Calculated band gap, effective hole mass and effective electron mass of crystals of four elements

The table lists the band gap, effective hole mass and effective electron mass of 14 crystals of four elements. The values were calculated with PBEsol in SIESTA. All structures were first relaxed with r2SCAN. The values were then calculated on these structures.

```
crystal               band gap (eV)  hole mass (mₑ)  electron mass (mₑ)
HfTiAl4O10 (Amm2)               3.2           1.043                 3.9
LaYNb2O8 (P2)                   3.3           1.911                 1.8
TaNbAl2O8 (Cm)                  3.6           2.634                 1.4
LaTiNO2 (I2_12_12_1)            1.3           0.857                 1.2
La2LuAlO6 (C2/m)                3.7           1.335                 1.0
Y2ScAlO6 (P-6m2)                3.1           1.423                 0.9
ZrHf2SnS8 (I-42m)               0.9           0.573                 0.5
Ba2HgB2O6 (R-3m)                1.8           1.389                 0.4
Mg2TaSb3O12 (Cmm2)              1.8           1.609                 0.4
HfSnPb2O6 (P4/mmm)              2.3           1.676                 0.3
YSc2InN4 (Cmmm)                 0.7           0.418                 0.3
Mg4ZnCd2O7 (Cm)                 1.2           1.281                 0.2
YSc4GaN6 (Cm)                   0.4           0.656                 0.2
Al2Ga4As3P3 (P3m1)              1.1           0.227                 0.2
```

TaNbAl2O8 has the largest effective hole mass in the table (2.634 mₑ). The smallest belongs to Al2Ga4As3P3 (0.227 mₑ). Most crystals with a larger band gap also show a larger effective hole mass. La2LuAlO6 and HfSnPb2O6 are an exception. La2LuAlO6 has the larger band gap (3.7 eV against 2.3 eV). Yet its effective hole mass is smaller, at 1.335 mₑ against 1.676 mₑ. The table holds 10 crystals that contain oxygen. The mean effective hole mass is 1.516 mₑ for these and 0.468 mₑ for the rest.